We calculated the change in volume per atom and distance to the site's neighbours of 14 zirconium-doped crystals using PET-MAD-S 1.6 as implemented in UPET. The table below collects the values.

| crystal | crystal structure | defect | change in volume (%) | mean distance to neighbours (Å) |
|---|---|---|---|---|
| LaAl6 | P4/nbm | Zr-doped, cell of 28 atoms | −7.0 | 3.129 |
| CaAl2Ni3 | P6/mmm | Zr-doped, cell of 36 atoms | −1.5 | 3.080 |
| LaZnSbS | P4/nmm | Zr-doped, cell of 32 atoms | −1.5 | 2.483 |
| Hf2Au | I4/mmm | Zr-doped, −0.75% biaxial strain in the (001) plane, cell of 27 atoms | 0.1 | 3.085 |
| HfN | rock salt | Zr-doped, cell of 54 atoms | 0.2 | 2.310 |
| Hf4Co7Ge6 | Im-3m | Zr-doped, cell of 34 atoms | 0.2 | 2.786 |
| Hf3TiC4 | C2/m | Zr-doped, cell of 32 atoms | 0.3 | 2.322 |
| Hf2S | P6_3/mmc | Zr-doped, cell of 24 atoms | 0.4 | 2.646 |
| Ta3N5 | Cmcm | Zr-doped, cell of 48 atoms | 0.7 | 2.165 |
| Sc3Ta3Cd2 | P-4m2 | Zr-doped, cell of 32 atoms | 0.8 | 3.037 |
| TaNbC2 | P-6m2 | Zr-doped, cell of 32 atoms | 0.9 | 2.221 |
| TiTaAl6 | Cmmm | Zr-doped, cell of 32 atoms | 1.4 | 2.861 |
| TaNbO5 | Pm | Zr-doped, cell of 28 atoms | 1.7 | 2.083 |
| BaSr2Ti3O9 | P-3m1 | Zr-doped, cell of 30 atoms | 2.9 | 2.069 |

The distance to the site's neighbours and the change in volume per atom tended to move in opposite directions in this table. A counterexample came from Zr-doped TiTaAl6 and Zr-doped HfN: with 2.861 Å the distance to the site's neighbours of Zr-doped TiTaAl6 was larger than the 2.310 Å of Zr-doped HfN, but its change in volume per atom of 1.4 % was larger than 0.2 %. No crystal in the table exceeded the change in volume per atom of Zr-doped BaSr2Ti3O9, which came to 2.9 %, and none fell below the −7.0 % of Zr-doped LaAl6.